Calculations with PBEsol in VASP 6.6.1 gave the refractive index, static permittivity and elastic constant C11 of 12 crystals of space group R-3m that contain oxygen shown in the table. The mean atomic mass listed for each crystal follows directly from its formula.

| crystal | long-wavelength refractive index | mean atomic mass (u) | static relative permittivity | C11 (GPa) |
|---|---|---|---|---|
| Cs2O | 2.16 | 94 | 11.66 | 23.06 |
| BaHgO2 | 1.93 | 92 | 8.40 | 62.97 |
| SrHgO2 | 1.96 | 80 | 7.31 | 77.10 |
| CaHgO2 | 2.07 | 68 | 7.80 | 95.11 |
| KCu3O2 | 2.29 | 44 | 6.63 | 97.22 |
| Ca2AuBrO2 | 2.10 | 65 | 9.27 | 98.97 |
| BaCaC2O6 | 1.69 | 30 | 12.26 | 130.24 |
| LaCuO2 | 2.22 | 59 | 12.39 | 164.90 |
| YAuO2 | 2.39 | 79 | 11.92 | 176.77 |
| BaMgC2O6 | 1.69 | 28 | 9.46 | 198.66 |
| LuOF | 1.88 | 70 | 13.20 | 255.29 |
| Mg3Zn2O5 | 1.96 | 28 | 14.89 | 315.75 |

Of all entries, Mg3Zn2O5 has the highest elastic constant C11, at 315.75 GPa, and Cs2O the lowest, at 23.06 GPa. Elastic constant C11 and static permittivity tend to rise together across the table. The tendency does not hold for KCu3O2 compared with Cs2O. Although KCu3O2 has the higher elastic constant C11 (97.22 GPa, against 23.06 GPa for Cs2O), its static permittivity of 6.63 is lower than the 11.66 of Cs2O. A further exception is BaMgC2O6, which has the higher elastic constant C11 (198.66 GPa against 130.24 GPa for BaCaC2O6), yet its static permittivity is lower than that of BaCaC2O6 (9.46 against 12.26). For the 3 entries that contain mercury, the mean elastic constant C11 is 78.39 GPa. It is 162.32 GPa for all other entries. Elastic constant C11 decreases at every step down the group in the series CaHgO2 95.11 GPa, SrHgO2 77.10 GPa, BaHgO2 62.97 GPa.